Computed density of states near the Fermi level, surface energy and work function for films with (100) faces

For 9 films with (100) faces, the density of states near the Fermi level, surface energy and work function were computed with PBEsol using VASP, and the results are given in the table.

```
crystal          crystal structure    film  DOS within 0.2 eV of the Fermi level (states/eV per atom)  surface energy (J/m²)  work function (eV)
CoP(100)                      Pnma   7.5 Å                                                      0.644                    2.4               5.159
Hf2Pd(100)                  I4/mmm   8.2 Å                                                      0.795                    2.3               3.767
WMoN2(100)                    Imm2   5.7 Å                                                      0.394                    2.1               4.480
MgNi2P(100)                   Pnma  16.0 Å                                                      0.399                    1.6               3.511
BaNi2AsP(100)                 I4mm   4.0 Å                                                      0.479                    0.8               4.502
WSiGe(100)                    Ibam   4.0 Å                                                      0.703                    1.9               4.820
ScCo2Si2(100)               I4/mmm   3.7 Å                                                      0.889                    2.4               4.507
BaLi2Ga2(100)               I4/mmm   9.9 Å                                                      0.456                    0.6               2.815
Zr2Hf2CuAu(100)               C2/m  16.9 Å                                                      1.121                    2.5               3.933
```

Crystals with a higher density of states near the Fermi level generally have a higher surface energy as well. The tendency does not hold for BaNi2AsP(100) and WMoN2(100): BaNi2AsP(100) has the higher density of states near the Fermi level of the two, 0.479 states/eV per atom against 0.394 states/eV per atom, but its surface energy, 0.8 J/m², is lower than that of WMoN2(100), 2.1 J/m².